Crystals of space group Pmmm that contain silicon: densities of states near the Fermi level

The table lists the densities of states near the Fermi level of 6 crystals of space group Pmmm that contain silicon, calculated with PBE in Quantum ESPRESSO. The geometries come from an earlier relaxation with PBEsol. The mean atomic mass in the table is not a result of the calculations. It follows directly from the chemical formula.

| crystal | DOS within 0.2 eV of the Fermi level (states/eV per atom) | mean atomic mass (u) |
|---|---|---|
| Hf2TiNbSi4 | 0.511 | 76 |
| ZrTi3Si4 | 0.552 | 43 |
| TiNbV2Si4 | 0.669 | 44 |
| Hf2TaNbSi4 | 0.469 | 93 |
| TaNbV2Si4 | 0.587 | 61 |
| ZrHf2NbSi4 | 0.511 | 82 |

Across the table, the density of states near the Fermi level spans from 0.469 states/eV per atom for Hf2TaNbSi4 up to 0.669 states/eV per atom for TiNbV2Si4. A higher density of states near the Fermi level generally goes with a lower mean atomic mass, although not in every case.

TiNbV2Si4 and ZrTi3Si4 run against this tendency. TiNbV2Si4 has the higher density of states near the Fermi level of the two (0.669 states/eV per atom against 0.552 states/eV per atom), yet its mean atomic mass is higher (44 u against 43 u). The mean density of states near the Fermi level is 0.497 states/eV per atom among the 3 crystals that contain hafnium and 0.603 states/eV per atom among the others.